We computed defect formation energy, outward shift of the neighbours and maximum shift of a host atom with PET-MAD-S 1.6 in UPET for 8 point defects in crystals that contain zinc, and the table gives the results.

| crystal | crystal structure | defect | defect formation energy (eV) | mean outward shift of neighbours (Å) | max. shift of a host atom (Å) |
|---|---|---|---|---|---|
| Zn4Te2SeS | P3m1 | Te vacancy (site 1 of 2), cell of 31 atoms | 3.3 | -0.14 | 1.1 |
| ZnCdTe2 | R3m | Te vacancy (next to 3 Cd and 1 Zn), cell of 27 atoms | 2.3 | -0.41 | 0.8 |
| CdZnS2 | R3m | S vacancy (next to 3 Cd and 1 Zn), cell of 27 atoms | 2.2 | -0.31 | 0.6 |
| Zn4HgAs3 | P4/mmm | As-on-Hg antisite, cell of 32 atoms | 1.7 | -0.32 | 0.6 |
| Zn2TeS | R3m | S-on-Te antisite, cell of 28 atoms | -1.0 | -0.21 | 0.2 |
| Zn3Al2Pt3 | Pm | Pt vacancy (site 2 of 3), cell of 31 atoms | 1.7 | -0.01 | 0.2 |
| RbZn4As3 | P4/mmm | As-on-Zn antisite, cell of 32 atoms | 2.0 | 0.06 | 0.1 |
| ZnCuS2 | P3m1 | Cu-on-Zn antisite, +2% biaxial strain in the (0001) plane, cell of 36 atoms | 1.5 | -0.06 | 0.1 |

Looking at the outward shift of the neighbours, the As-on-Zn antisite in RbZn4As3 sits at the top with 0.06 Å, while the Te vacancy in ZnCdTe2 is at the bottom with -0.41 Å. On the whole, a crystal with a larger maximum shift of a host atom usually has a smaller outward shift of the neighbours. The tendency does not hold for the Te vacancy in Zn4Te2SeS compared with the As-on-Hg antisite in Zn4HgAs3. Although the maximum shift of a host atom of the Te vacancy in Zn4Te2SeS is larger, at 1.1 Å against 0.6 Å, its outward shift of the neighbours of -0.14 Å is larger than the -0.32 Å of the As-on-Hg antisite in Zn4HgAs3. The defect energies assume atoms are exchanged with the pure elements, and the defects carry no charge.